Calculated density of states near the Fermi level, change in volume per atom and distance to the site's neighbours of point defects in crystals that contain selenium

The table below summarises the density of states near the Fermi level, change in volume per atom and distance to the site's neighbours of 9 point defects in crystals that contain selenium. All values were obtained from PBEsol calculations performed in VASP 6.6.1.

| crystal | crystal structure | defect | DOS within 0.4 eV of the Fermi level (states/eV per atom) | change in volume (%) | mean distance to neighbours (Å) |
|---|---|---|---|---|---|
| PtTeSe | P2_1/m | 25% P | 0.27 | −4.6 | 2.42 |
| CuRh2Se4 | spinel | Pt-doped, cell of 28 atoms | 0.42 | 0.8 | 2.50 |
| Cu3Se2 | P-42_1m | 12.5% Cl | 0.49 | 0.5 | 2.56 |
| InAgSe2 | P3m1 | Te-doped, cell of 36 atoms | 0.20 | 1.1 | 2.68 |
| Cu3AsSe4 | I-42m | I-doped, cell of 32 atoms | 0.43 | 1.8 | 2.71 |
| GaCuSe2 | P3m1 | Sn-doped, cell of 36 atoms | 0.16 | 0.9 | 2.90 |
| GaInSe2 | P4/mmm | I-doped, cell of 32 atoms | 0.41 | 2.8 | 3.00 |
| CdSn2Te2Se | P3m1 | Cl-doped, cell of 24 atoms | 0.22 | 0.7 | 3.03 |
| Se | Pbam | 6.25% I | 0.48 | 5.7 | 3.06 |

Across the table, the change in volume per atom spans from −4.6 % in PtTeSe with 25% P up to 5.7 % in Se with 6.25% I. On the whole, the data show a positive tendency, with a larger change in volume per atom mostly found alongside a larger distance to the site's neighbours. Cl-doped CdSn2Te2Se and Te-doped InAgSe2 run counter to this tendency. The distance to the site's neighbours of Cl-doped CdSn2Te2Se (3.03 Å) exceeds that of Te-doped InAgSe2 (2.68 Å), whereas the change in volume per atom of Cl-doped CdSn2Te2Se (0.7 %) is smaller than that of Te-doped InAgSe2 (1.1 %).